The table lists the densities of states near the Fermi level of 9 crystals that contain antimony, calculated with r2SCAN in the unnamed plane-wave code. A separate method, PBEsol, was used to relax the structures first. The mean atomic mass is not a calculated result. It follows from the formula.

\begin{tabular}{lrr}
\hline
crystal & mean atomic mass (u) & DOS within 0.2 eV of the Fermi level (states/eV per atom) \\
\hline
SnSb (I-4m2) & 120.2 & 0.5 \\
GaGeSbTe4 (I-4m2) & 110.6 & 0.4 \\
Mn3PtRu2Sb3 (P3m1) & 103.0 & 0.6 \\
LaScSb (I4/mmm) & 101.9 & 1.3 \\
Mn3Ni2PtSb3 (P3m1) & 93.6 & 0.3 \\
AlIn4Sb2N3 (Cm) & 77.2 & 0.2 \\
Zn2Ni2SbAs (P4mm) & 74.1 & 0.4 \\
NaZnSb (P4/nmm) & 70.0 & 0.1 \\
NbSbS4 (Cmmm) & 57.2 & 0.3 \\
\hline
\end{tabular}

As a tendency, the density of states near the Fermi level is higher where the mean atomic mass is higher. An exception: SnSb has a higher mean atomic mass than LaScSb (120.2 u against 101.9 u), and still its density of states near the Fermi level of 0.5 states/eV per atom is lower than that of LaScSb, 1.3 states/eV per atom. Compare Mn3Ni2PtSb3 with Zn2Ni2SbAs as well. The mean atomic mass of Mn3Ni2PtSb3 is higher (93.6 u versus 74.1 u), while its density of states near the Fermi level is lower (0.3 states/eV per atom versus 0.4 states/eV per atom), which is another exception. LaScSb has the highest density of states near the Fermi level in the table, 1.3 states/eV per atom. NaZnSb has the lowest density of states near the Fermi level, 0.1 states/eV per atom.